Results for crystals of space group Pmn2_1: maximum zone-centre phonon frequency without LO shift, formation energy, volume per atom and minimum optical phonon frequency

Below are 10 crystals of space group Pmn2_1 with their maximum zone-centre phonon frequency without LO shift, formation energy, volume per atom and minimum optical phonon frequency. All values come from PET-OMat-S calculations run in UPET.

| crystal | max. phonon at Γ, no LO shift (cm⁻¹) | formation energy (eV/atom) | volume per atom (Å³) | min. optical phonon at Γ (cm⁻¹) |
|---|---|---|---|---|
| NiAuSi2 | 375 | -0.09 | 15.08 | 44.14 |
| Hf2SiPb | 350 | -0.18 | 21.13 | 47.25 |
| MgNi2AgGe2 | 259 | -0.22 | 15.33 | 60.12 |
| NiPtGe | 298 | -0.30 | 14.40 | 43.31 |
| SrHfRu2Ge2 | 244 | -0.37 | 19.49 | 54.91 |
| Mn2PtRuP2 | 441 | -0.46 | 13.58 | 64.98 |
| MgAu2SiS4 | 497 | -0.55 | 23.44 | 29.62 |
| MgCuSe2 | 276 | -0.61 | 23.76 | 43.47 |
| Ti2CoNiSi2 | 425 | -0.82 | 13.11 | 139.85 |
| TiWN | 632 | -0.86 | 12.18 | 122.55 |

There is a general tendency for the volume per atom to be smaller in crystals where the minimum optical phonon frequency is higher. The tendency does not hold for Hf2SiPb and NiPtGe. With a minimum optical phonon frequency of 47.25 cm⁻¹ against 43.31 cm⁻¹, Hf2SiPb still has a volume per atom of 21.13 Å³, which is larger than the 14.40 Å³ of NiPtGe. The same happens for SrHfRu2Ge2 compared with NiAuSi2. With 54.91 cm⁻¹ against 44.14 cm⁻¹, SrHfRu2Ge2 has the higher minimum optical phonon frequency of the two, while its volume per atom (19.49 Å³) is larger than that of NiAuSi2 (15.08 Å³). NiAuSi2 and MgCuSe2 have nearly the same minimum optical phonon frequency (44.14 cm⁻¹ and 43.47 cm⁻¹) but clearly different volumes per atom (15.08 Å³ and 23.76 Å³). Averaged over the 3 crystals that contain magnesium, the volume per atom is 20.84 Å³. For the rest it is 15.57 Å³.